## Calculated work function and net spin moment per atom of films with (001) faces

Using VASP and r2SCAN, we calculated the work function and net spin moment per atom of 14 films with (001) faces, and the table that follows lists them for each crystal. The crystal structures used here had been relaxed beforehand with PBEsol.

| crystal | crystal structure | film | work function (eV) | net moment per atom (μB) |
|---|---|---|---|---|
| CoPt(001) | P2/m | 12.9 Å | 5.3 | 1.14 |
| VO2(001) | rutile | 5.6 Å | 5.1 | 0.33 |
| FeNi2(001) | P2/m | 6.0 Å | 5.1 | 1.48 |
| MnFe2(001) | Fmmm | 17.9 Å | 5.0 | 1.86 |
| FeB(001) | Cmcm | 4.4 Å | 5.0 | 0.95 |
| Ni5Pd(001) | P2/m | 18.3 Å | 4.8 | 0.68 |
| CoCu2(001) | I4/mmm | 16.5 Å | 4.5 | 0.57 |
| AlCo(001) | P2_13 | 9.1 Å | 4.5 | 0.40 |
| CoCu(001) | – | 7 Å, Co at the surface | 4.5 | 0.95 |
| Co4Ni(001) | Immm | 18.3 Å | 4.4 | 1.60 |
| InFe(001) | – | 7 Å, Fe at the surface | 4.4 | 1.38 |
| CrF2(001) | P2_1/c | 11.8 Å | 4.3 | 1.33 |
| FeCo(001) | P2/c | 5.7 Å | 4.3 | 2.40 |
| FeSb2(001) | Pnnm | 4.7 Å | 4.1 | 0.65 |

- The net spin moment per atom is largest for FeCo(001), at 2.40 μB, and smallest for VO2(001), at 0.33 μB.
- For this set of crystals, the net spin moment per atom neither rises nor falls in any recognisable way with the work function.
- For the 6 crystals in the table that contain iron, the net spin moment per atom averages 1.45 μB. The other crystals have a mean net spin moment per atom of 0.88 μB.